# Band gaps in a set of crystals that contain nitrogen

To get a feel for how such data can be read, we start from a table of 13 crystals that contain nitrogen. Their band gaps were calculated with evGW0@r2SCAN in VASP. The structures used here were not relaxed with the same method but had been relaxed beforehand with PBEsol. One column needs no calculation at all: the mean atomic mass comes straight from the formula of each crystal.

```json
[
  {"crystal": "Zr2N2O (I4/mmm)", "mean atomic mass (u)": 45.29, "band gap (eV)": 2.9},
  {"crystal": "YAl2InN4 (P3m1)", "mean atomic mass (u)": 39.21, "band gap (eV)": 2.5},
  {"crystal": "InBN2 (P3m1)", "mean atomic mass (u)": 38.41, "band gap (eV)": 1.9},
  {"crystal": "ScAl2InN4 (P3m1)", "mean atomic mass (u)": 33.72, "band gap (eV)": 2.8},
  {"crystal": "HfSi5N8 (I-4)", "mean atomic mass (u)": 30.78, "band gap (eV)": 5.1},
  {"crystal": "Si3Ge3N8 (R3)", "mean atomic mass (u)": 29.59, "band gap (eV)": 5.1},
  {"crystal": "Al2InBN4 (P3m1)", "mean atomic mass (u)": 29.45, "band gap (eV)": 2.4},
  {"crystal": "GaBN2 (P3m1)", "mean atomic mass (u)": 27.14, "band gap (eV)": 5.2},
  {"crystal": "Si5SnN8 (I-4)", "mean atomic mass (u)": 26.51, "band gap (eV)": 5.2},
  {"crystal": "ZrSi5N8 (I-4)", "mean atomic mass (u)": 24.55, "band gap (eV)": 5.0},
  {"crystal": "Si5GeN8 (I-4)", "mean atomic mass (u)": 23.22, "band gap (eV)": 5.8},
  {"crystal": "ScBN2 (P3m1)", "mean atomic mass (u)": 20.95, "band gap (eV)": 3.2},
  {"crystal": "B3PN2 (Imm2)", "mean atomic mass (u)": 15.24, "band gap (eV)": 1.8}
]
```

- Knowing the mean atomic mass of a crystal in this table does not tell us much about its band gap, since the two show no clear relation here.
- Reading down the column, we find that the band gap is largest for Si5GeN8, at 5.8 eV, and smallest for B3PN2, at 1.8 eV.
- A similar mean atomic mass does not guarantee a similar band gap, as Si3Ge3N8 and Al2InBN4 show. With 29.59 u and 29.45 u, their mean atomic mass hardly differs, but the band gap is 5.1 eV and 2.4 eV respectively.